# Calculated band gap, layer spacing and interlayer binding energy of sheets that contain tellurium

This table contains the band gap, layer spacing and interlayer binding energy of 8 sheets that contain tellurium. All values were obtained from calculations with rev-vdW-DF2 in VASP.

```
crystal,form,band gap (eV),layer spacing (Å),binding energy of the two layers (J/m²)
PtTe,"turned 180°, Te over Te",0.0,7.212,0.388
HfTeSe,"parallel, Se over Se",0.0,6.484,0.333
CoTe2,"turned 180°, Te over Te",0.0,6.012,0.431
GeBiSbTe4,"parallel, Te over Ge",0.0,14.352,0.309
WTeSe,"turned 180°, Se over a hollow",0.9,6.940,0.321
VTe2,"parallel, Te over a hollow",0.0,6.778,0.387
Sc2GeTe2Se2,"turned 180°, Se over Se",0.0,14.115,0.265
HgPbTe2,"parallel, Te over a hollow",0.3,8.436,0.276
```

The interlayer binding energy ranges from 0.265 J/m² for Sc2GeTe2Se2 to 0.431 J/m² for CoTe2. On the whole, the layer spacing is smaller where the interlayer binding energy is higher. The tendency does not hold for PtTe and HfTeSe. The interlayer binding energy is 0.388 J/m² for PtTe and 0.333 J/m² for HfTeSe, but the layer spacing of PtTe, 7.212 Å, is larger than the 6.484 Å of HfTeSe. Separating the 3 crystals that contain selenium from the remainder gives mean values of the interlayer binding energy of 0.306 J/m² and 0.358 J/m², respectively.